Volume per atom and Fermi velocity for a set of crystals that contain hafnium

Listed here are 10 crystals that contain hafnium together with their volume per atom and Fermi velocity, each calculated with PBE in CP2K 2026.2.

| crystal | structure | volume per atom (Å³) | mean Fermi velocity (×10⁵ m/s) |
|---|---|---|---|
| Hf2TeN | Pmm2 | 18.055 | 3.74 |
| HfTaCN | R3m | 11.375 | 7.74 |
| HfTiMo2 | P2/m | 17.229 | 4.05 |
| HfMoSi | P3m1 | 17.938 | 3.91 |
| Hf2PC | P-3m1 | 15.048 | 3.42 |
| HfWCN | P3m1 | 11.165 | 3.60 |
| HfCuSb | half-Heusler | 22.503 | 2.65 |
| HfNbNi2 | P4/mmm | 15.280 | 3.31 |
| ZrHf | R-3m | 22.973 | 4.47 |
| HfVCN | R3m | 10.415 | 3.93 |

Within this set, the Fermi velocity shows no evident dependence on the volume per atom. The largest volume per atom in the table belongs to ZrHf, at 22.973 Å³. The smallest belongs to HfVCN, at 10.415 Å³.